### Computed work function and density of states near the Fermi level of films that contain tungsten

This table covers 9 films that contain tungsten. The work function and density of states near the Fermi level shown for each were calculated with r2SCAN, with VASP as the code. The crystal structures used here had been relaxed beforehand with PBE.

| crystal | crystal structure | film | work function (eV) | DOS within 0.2 eV of the Fermi level (states/eV per atom) |
|---|---|---|---|---|
| HfWO4(010) | Cmmm | 7.0 Å | 3.7 | 0.56 |
| ZrWC(11-20) | P3m1 | 4.7 Å | 3.3 | 0.52 |
| W3Si4Ge2(100) | Fmm2 | 9.2 Å | 4.4 | 0.50 |
| WSiGe(010) | Cmmm | 12.1 Å | 4.4 | 0.39 |
| TaW2(001) | Fmmm | 13.6 Å | 4.9 | 0.60 |
| W2Mo(010) | Cmmm | 4.8 Å | 4.0 | 1.85 |
| WMo3(0001) | R-3m | 5.5 Å | 4.1 | 0.96 |
| PtW(001) | Pmma | 5.0 Å | 5.1 | 0.69 |
| WSi2(001) | I4/mmm | 11.8 Å | 4.6 | 0.38 |

Of all the crystals listed, PtW(001) has the largest work function at 5.1 eV, while ZrWC(11-20) has the smallest at 3.3 eV. The work function does not follow the density of states near the Fermi level in any obvious way here.